**Values of formation energy and band gap in crystals of space group R3**

This entry gives the calculated formation energy and band gap for 15 crystals of space group R3, obtained with LDA in SIESTA 5.4.2. Unlike the other columns, the mean atomic mass follows directly from the formula, not from the calculations.

| crystal | formation energy (eV/atom) | mean atomic mass (u) | band gap (eV) |
|---|---|---|---|
| Ir4Si3Ge | -0.5275 | 116 | 0.00 |
| Ni4Si3Ge | -0.4277 | 49 | 0.00 |
| Ti4Si3Ge | -0.5839 | 44 | 0.00 |
| VCr3Si4 | -0.3844 | 40 | 0.00 |
| ZrHfTiTe6 | -0.8159 | 120 | 0.00 |
| Sc2GaInSe6 | -1.0760 | 75 | 0.23 |
| Sc2GaInS6 | -1.4023 | 47 | 0.76 |
| GaIn6P7 | -0.2304 | 70 | 0.80 |
| HfZnGeSnO6 | -2.2796 | 53 | 1.85 |
| LiNb2AgO6 | -2.5766 | 40 | 1.86 |
| YGa2InO6 | -2.5498 | 44 | 2.52 |
| Al3Ga3WO12 | -2.7101 | 35 | 3.01 |
| Sc2GaInO6 | -3.0241 | 37 | 3.28 |
| Y2ScAlO6 | -3.8965 | 35 | 4.55 |
| ScAl2GaO6 | -3.4026 | 26 | 4.61 |

The band gap drops steadily along Sc2GaInO6 3.28 eV, Sc2GaInS6 0.76 eV, Sc2GaInSe6 0.23 eV, where a single element descends its group. The formation energy and the band gap mostly run in opposite directions: a higher formation energy usually comes with a smaller band gap. Against the trend, the band gap of GaIn6P7 is larger than that of ZrHfTiTe6, 0.80 eV against 0.00 eV, although its formation energy is higher, -0.2304 eV/atom against -0.8159 eV/atom. The mean band gap is 4.06 eV for the 3 crystals that contain aluminium and 0.94 eV for all other entries.